For 18 films that contain molybdenum, the density of states near the Fermi level and work function were computed with PBE using VASP, and the results are collected in the following table. The crystal structures used here had previously been relaxed with PBEsol.

<table>
<tr><th>crystal</th><th>crystal structure</th><th>film</th><th>DOS within 0.2 eV of the Fermi level (states/eV per atom)</th><th>work function (eV)</th></tr>
<tr><td>MoB4(110)</td><td>Immm</td><td>7.6 Å</td><td>0.26</td><td>5.00</td></tr>
<tr><td>Ni4Mo(001)</td><td>I4/m</td><td>3.5 Å</td><td>1.34</td><td>4.87</td></tr>
<tr><td>W4Mo(010)</td><td>Fmmm</td><td>6.7 Å</td><td>0.92</td><td>4.84</td></tr>
<tr><td>W2MoSi6(100)</td><td>–</td><td>12 Å, Si at the surface</td><td>0.34</td><td>4.75</td></tr>
<tr><td>MoP2(100)</td><td>C2/m</td><td>3.7 Å</td><td>0.64</td><td>4.60</td></tr>
<tr><td>ZrMoTe8(100)</td><td>P422</td><td>6.5 Å</td><td>0.78</td><td>4.59</td></tr>
<tr><td>WMo2(001)</td><td>Fmmm</td><td>13.3 Å</td><td>0.77</td><td>4.54</td></tr>
<tr><td>NbMo5(010)</td><td>Cmmm</td><td>8.9 Å</td><td>0.87</td><td>4.53</td></tr>
<tr><td>MoC(10-10)</td><td>NiAs type</td><td>5.0 Å</td><td>0.74</td><td>4.51</td></tr>
<tr><td>MoSi2(001)</td><td>I4/mmm</td><td>11.7 Å</td><td>0.33</td><td>4.44</td></tr>
<tr><td>WMoC(001)</td><td>P2_12_12</td><td>18.1 Å</td><td>0.58</td><td>4.34</td></tr>
<tr><td>TiMoSi4(110)</td><td>F222</td><td>8.1 Å</td><td>0.52</td><td>4.24</td></tr>
<tr><td>MoSiGe(110)</td><td>I4mm</td><td>9.2 Å</td><td>0.55</td><td>4.20</td></tr>
<tr><td>WMo(100)</td><td>Cmmm</td><td>6.3 Å</td><td>1.24</td><td>4.01</td></tr>
<tr><td>W2Mo5(001)</td><td>C2/m</td><td>10.3 Å</td><td>0.87</td><td>3.95</td></tr>
<tr><td>TiMoN2(10-10)</td><td>P-3m1</td><td>12.3 Å</td><td>0.38</td><td>3.81</td></tr>
<tr><td>NbW2Mo2(100)</td><td>–</td><td>13 Å, Nb at the surface</td><td>0.71</td><td>3.66</td></tr>
<tr><td>LiMoO2(11-20)</td><td>R-3m</td><td>8.3 Å</td><td>0.33</td><td>3.21</td></tr>
</table>

The work functions range from 3.21 eV for LiMoO2(11-20) to 5.00 eV for MoB4(110). Within this set, the density of states near the Fermi level cannot be inferred from the work function in any clear way.